For 7 crystals that contain hafnium I have put together the density, volume per atom and density of states near the Fermi level below. None of these numbers are measured. They come from PBEsol calculations run in Quantum ESPRESSO 7.5. The mean atomic mass is not a result of the calculations. It follows directly from the formula.

\begin{tabular}{lrrrr}
\hline
crystal & density (g/cm³) & volume per atom (Å³) & DOS within 0.2 eV of the Fermi level (states/eV per atom) & mean atomic mass (u) \\
\hline
HfBe5 (P6/mmm) & 6.18 & 10.01 & 0.2 & 37.26 \\
HfTi4N5 (C2/m) & 7.48 & 9.77 & 0.4 & 44.00 \\
ZrHf2Ti2N5 (Imm2) & 9.53 & 10.70 & 0.3 & 61.40 \\
Hf2Nb2AlN5 (I4/mmm) & 10.09 & 10.53 & 0.3 & 63.98 \\
HfMo3N4 (C2/m) & 10.61 & 10.22 & 0.4 & 65.30 \\
Hf3NbN4 (C2/m) & 12.72 & 11.17 & 0.3 & 85.55 \\
Hf5CN4 (I4/m) & 13.81 & 11.55 & 0.3 & 96.05 \\
\hline
\end{tabular}

As a rough guide, the crystals whose volume per atom is larger are mostly also the ones whose mean atomic mass is higher. Compare ZrHf2Ti2N5 with HfMo3N4: the volume per atom is 10.70 Å³ for ZrHf2Ti2N5 and 10.22 Å³ for HfMo3N4, so ZrHf2Ti2N5 has the larger volume per atom. Even so, its mean atomic mass of 61.40 u is lower than the 65.30 u of HfMo3N4. Hf5CN4 has the largest volume per atom in the table, at 11.55 Å³. The smallest volume per atom belongs to HfTi4N5, at 9.77 Å³.